Calculated extinction coefficient at 589 nm and minimum direct gap for crystals that contain selenium

Below are extinction coefficient at 589 nm and minimum direct gap for 7 crystals that contain selenium. Every value comes from HSE06 calculations done in VASP 6.6.1.

\begin{tabular}{lrr}
\hline
crystal & extinction coefficient at 589 nm & minimum direct gap (eV) \\
\hline
CuAgHgSiSe4 (I-4) & 0.33 & 0.94 \\
AlGaAu2Se4 (I-4) & 0.23 & 0.76 \\
ZnCuAgSiSe4 (I-4) & 0.13 & 1.47 \\
AlGaAg2Se4 (I-4) & 0.06 & 1.89 \\
Mg5HgSe2S4 (P3m1) & 0.00 & 2.24 \\
MgSe (zinc blende) & 0.00 & 3.64 \\
MgSe (rock salt) & 0.00 & 3.60 \\
\hline
\end{tabular}

Crystals with a larger minimum direct gap tend to have a lower extinction coefficient at 589 nm, though not in every case. Not every pair follows the tendency. The minimum direct gap of CuAgHgSiSe4 is larger than that of AlGaAu2Se4 (0.94 eV versus 0.76 eV), while its extinction coefficient at 589 nm of 0.33 is higher than the 0.23 of AlGaAu2Se4. Among the 3 crystals that contain magnesium, the mean minimum direct gap comes to 3.16 eV, while the others have a mean of 1.26 eV. The largest minimum direct gap in the table belongs to MgSe (zinc blende) (3.64 eV), the smallest minimum direct gap to AlGaAu2Se4 (0.76 eV). These calculations do not show whether all of these crystals can be made. Some exist only on paper.